Minimum direct gaps in crystals of space group I-4

For 14 crystals of space group I-4, the minimum direct gaps given below were calculated with HSEsol, using VASP. Before these calculations, the structures had been relaxed with r2SCAN. Unlike the other columns, the mean atomic mass is obtained directly from the formula and not from the calculations.

```
crystal     minimum direct gap (eV)  mean atomic mass (u)
YV2AlO8                        3.53                 28.81
YScV2O8                        4.08                 30.31
Si4Ge5Sn                       1.76                 59.42
LuYV2O8                        4.22                 41.15
Cu2ZnSnSe4                     0.71                 78.38
LiSiBO4                        9.00                 15.69
Sc2CdTe4                       2.56                101.82
CdCu2GeTe4                     0.47                102.82
LiGeBO4                        6.99                 22.05
GaIn4As5                       0.41                 90.36
YV2InO8                        3.56                 36.13
LiPbBO4                        3.18                 41.28
Al4InSb4P                      1.95                 74.08
YV2GaO8                        3.31                 32.38
```

Of the crystals listed, LiSiBO4 has the largest minimum direct gap (9.00 eV) and GaIn4As5 the smallest (0.41 eV). In general, the mean atomic mass is lower where the minimum direct gap is larger.

Although LuYV2O8 has a larger minimum direct gap than YV2AlO8 (4.22 eV and 3.53 eV), its mean atomic mass of 41.15 u is higher than the 28.81 u of YV2AlO8. Along YV2AlO8 3.53 eV, YV2GaO8 3.31 eV, YV2InO8 3.56 eV, one element descends its group, and the minimum direct gap rises at some steps and falls at others. Averaged over the 3 crystals that contain boron, the minimum direct gap is 6.39 eV. Over the other crystals it is 2.41 eV.